Defect formation energy and maximum shift of a host atom of point defects in crystals that contain silicon

The table lists 14 point defects in crystals that contain silicon. For each crystal it gives the defect formation energy and maximum shift of a host atom. All values were calculated with PET-OMat-S in UPET.

| crystal | crystal structure | defect | defect formation energy (eV) | max. shift of a host atom (Å) |
|---|---|---|---|---|
| Si5Ge9 | R3m | Ge-on-Si antisite (site 2 of 5), cell of 42 atoms | 0.04 | 0.0 |
| Si4SnC5 | R3m | Li interstitial, cell of 31 atoms | 1.32 | 0.1 |
| Si11Sn | P-4m2 | Sn-on-Si antisite (site 1 of 6), cell of 24 atoms | 0.63 | 0.2 |
| Co3IrSi4 | R3 | Si-on-Co antisite, cell of 32 atoms | 3.61 | 0.2 |
| Si6Ge | R3m | Si vacancy (site 1 of 12), cell of 41 atoms | 2.69 | 0.3 |
| PdPtSi2 | P2_1/m | Pd-on-Si antisite (site 2 of 2), −3% biaxial strain in the (010) plane, cell of 32 atoms | 0.97 | 0.3 |
| Mg4SiSnO8 | P2/m | Mg vacancy (5-fold site), cell of 27 atoms | 7.15 | 0.3 |
| Ru5Si3 | Pbam | Si vacancy (13-fold site), cell of 31 atoms | 3.49 | 0.4 |
| Si | Cmcm | Si vacancy (site 1 of 3), cell of 35 atoms | 3.31 | 0.4 |
| Si4GeSnN8 | R3m | N vacancy (next to 3 Si and 1 Sn), cell of 27 atoms | 2.36 | 0.5 |
| Si5Ge3Sn4 | Cm | Si vacancy (site 1 of 5), cell of 35 atoms | 1.40 | 0.5 |
| Li4SiGeS6 | Cm | S vacancy (site 3 of 4), cell of 35 atoms | 2.54 | 0.6 |
| LaTi3Si4 | Pm | Si vacancy (site 2 of 4), cell of 31 atoms | 0.96 | 0.7 |
| Si7Ge5 | Cm | Ge vacancy (site 5 of 5), cell of 35 atoms | 2.81 | 2.1 |

There is no clear trend of the defect formation energy with the maximum shift of a host atom in this table. The largest maximum shift of a host atom belongs to the Ge vacancy in Si7Ge5, with 2.1 Å. The smallest belongs to the Ge-on-Si antisite in Si5Ge9, with 0.0 Å.